The table below lists the work function, mean nearest-neighbour distance and surface energy of 6 films with (11-20) faces that contain oxygen, calculated at the PBEsol level with GPAW 26.7.0.

```
crystal        crystal structure   film  work function (eV)  mean nearest-neighbour distance (Å)  surface energy (J/m²)
Ti2CO(11-20)                R-3m  6.0 Å                3.49                                 2.03                   2.93
WO3(11-20)                P6/mmm  4.9 Å                5.83                                 1.81                   1.99
NaCoO2(11-20)               R-3m  4.3 Å                3.46                                 1.96                   1.69
CuRhO2(11-20)               R-3m  4.6 Å                4.68                                 1.85                   1.45
AlInCO(11-20)               P3m1  8.5 Å                4.41                                 1.94                   1.17
MnZnO2(11-20)              P-6m2  7.1 Å                3.45                                 2.00                   0.87
```

The mean nearest-neighbour distance tends to decrease as the work function increases, so that crystals whose work function is larger mostly show a smaller mean nearest-neighbour distance. Not all pairs follow the trend. For Ti2CO(11-20), the work function is larger than for NaCoO2(11-20) (3.49 eV against 3.46 eV), while the mean nearest-neighbour distance of Ti2CO(11-20) (2.03 Å) is larger than that of NaCoO2(11-20) (1.96 Å). Of all entries, WO3(11-20) shows the largest work function, 5.83 eV, and MnZnO2(11-20) the smallest, 3.45 eV.